Crystals of space group Ia-3: volume per atom and band gap

For 10 crystals of space group Ia-3 we have calculated the volume per atom and band gap with r2SCAN, and the runs were done in VASP. The results are tabulated below.

| crystal | volume per atom (Å³) | band gap (eV) |
|---|---|---|
| Y2O3 | 14.936 | 4.668 |
| Sc2O3 | 12.004 | 4.421 |
| La2O3 | 18.354 | 3.901 |
| Ga2O3 | 10.008 | 3.174 |
| Zn3P2 | 18.229 | 0.627 |
| Zn3As2 | 20.334 | 0.189 |
| Al | 23.628 | 0.000 |
| Ge | 21.177 | 0.000 |
| Sn | 32.158 | 0.000 |
| Si | 18.325 | 0.000 |

Volume per atom runs from 10.008 Å³ for Ga2O3 up to 32.158 Å³ for Sn. Where the band gap is larger, the volume per atom is mostly smaller, though not in every case. It does not hold for Y2O3 against Ga2O3: band gap 4.668 eV against 3.174 eV, but volume per atom 14.936 Å³ against 10.008 Å³, so the volume per atom of Y2O3 is larger. La2O3 and Zn3P2 also break the pattern. Although La2O3 has a larger band gap than Zn3P2 (3.901 eV and 0.627 eV respectively), its volume per atom is larger: 18.354 Å³, compared with 18.229 Å³. Sc2O3 12.004 Å³, Y2O3 14.936 Å³, La2O3 18.354 Å³: here one element moves down its group whilst the others stay fixed, and each step brings a rise in volume per atom.